Listed here are 12 films that contain arsenic, each with its electron affinity, ionisation energy and band gap as calculated in SIESTA at the WC level. The crystal structures used here had been relaxed beforehand with PBEsol.

```
crystal           crystal structure                    film  electron affinity (eV)  ionisation energy (eV)  band gap (eV)
BaCa2As2(100)                Cmc2_1                   6.9 Å                     2.7                     3.0            0.3
InAs(10-10)                wurtzite                  11.2 Å                     4.2                     4.9            0.7
GaAgAsBr(010)                    Cc                   8.3 Å                     3.7                     5.0            1.3
AlAs(110)               zinc blende                  10.0 Å                     4.6                     5.3            0.7
In3SbAsP(010)                    Cm                   4.4 Å                     3.4                     5.0            1.6
BaCdAsF(100)                 P4/nmm                   8.8 Å                     2.2                     3.4            1.2
TiRhAs(110)                       –  8 Å, As at the surface                     3.8                     4.0            0.2
Ca4As2O(100)                 I4/mmm                   9.0 Å                     1.5                     2.6            1.1
Al3Ga2InAs6(010)                 Cm                   6.1 Å                     4.9                     5.2            0.3
GaIn4As5(11-20)                 R3m                   6.4 Å                     4.5                     4.9            0.4
Ga3Sb2As(100)                  Imm2                   8.4 Å                     3.8                     4.6            0.8
Ga3AlAs4(11-20)                P3m1                  10.0 Å                     3.8                     5.2            1.3
```

The largest electron affinity in the table belongs to Al3Ga2InAs6(010) (4.9 eV), and the smallest to Ca4As2O(100) (1.5 eV). As a rule of thumb for this table, a higher ionisation energy goes along with a larger electron affinity, though not in every case. One exception to this is In3SbAsP(010), which has a higher ionisation energy than TiRhAs(110) (5.0 eV against 4.0 eV), yet its electron affinity of 3.4 eV is smaller than the 3.8 eV of TiRhAs(110). The 3 crystals that contain aluminium have a mean electron affinity of 4.4 eV, while the others average 3.3 eV.